### Elastic constant C12, elastic constant C11 and longitudinal speed of sound for elemental crystals

The table below lists the elastic constant C12, elastic constant C11 and longitudinal speed of sound of 12 elemental crystals, calculated with SCAN in VASP 6.6.1.

```
crystal,C12 (GPa),C11 (GPa),longitudinal speed of sound (km/s)
Ir (fcc),252.15,715,5.716
Ru (fcc),246.75,519,6.941
Fe (fcc),276.24,503,8.189
Mo (bcc),159.71,496,6.602
Ni (fcc),205.77,347,6.646
Pt (fcc),269.58,345,3.954
Ta (bcc),170.07,296,4.124
Pd (fcc),183.38,228,4.610
Cu (fcc),143.31,220,5.194
Fe (bcc),170.65,191,5.077
Ag (fcc),98.13,139,3.820
Sn (diamond),31.15,63,3.604
```

Of all entries, Fe (fcc) has the highest longitudinal speed of sound (8.189 km/s) and Sn the lowest (3.604 km/s). Where the longitudinal speed of sound is higher, the elastic constant C11 is in most cases higher too. Compared with Pt, Cu has the higher longitudinal speed of sound (5.194 km/s against 3.954 km/s), but its elastic constant C11, 220 GPa, is lower than the 345 GPa of Pt.